## Mean nearest-neighbour distance and formation energy of crystals of space group P6_3/mmc

Listed are 13 crystals of space group P6_3/mmc together with their mean nearest-neighbour distance and formation energy. The values were calculated in VASP with PBE. Unlike the other columns, the mean atomic mass is obtained from the formula alone and not from the calculations.

```
crystal     mean nearest-neighbour distance (Å)  formation energy (eV/atom)  mean atomic mass (u)
BiF3                                      2.374                     -2.3758                    66
Al5Co2                                    2.384                     -0.4630                    36
Ti3AlSi2                                  2.547                     -0.2848                    38
BaCuP                                     2.739                     -0.7416                    77
HfRe2                                     2.740                     -0.4009                   184
PrAuPb                                    3.043                     -0.6177                   182
Ni2Mo                                     2.459                     -0.0020                    71
BaHfS3                                    2.727                     -1.8071                    82
Na2MgPb                                   3.172                     -0.1467                    69
Pd2Pb                                     2.880                     -0.1180                   140
Ti2Mo2SiC3                                2.200                     -0.4449                    44
InN                                       2.374                      0.5576                    64
Ta2Sn                                     2.810                      0.1967                   160
```

For most pairs of crystals in the table, the one with the larger mean nearest-neighbour distance also has the higher mean atomic mass. An exception is Na2MgPb compared with HfRe2: its mean nearest-neighbour distance is larger, 3.172 Å against 2.740 Å, yet its mean atomic mass, 69 u, is lower than the 184 u of HfRe2. The largest mean nearest-neighbour distance in the table belongs to Na2MgPb (3.172 Å), the smallest to Ti2Mo2SiC3 (2.200 Å). Although the mean nearest-neighbour distance of BaCuP (2.739 Å) is close to that of HfRe2 (2.740 Å), their mean atomic mass values, 77 u and 184 u, are distinctly different.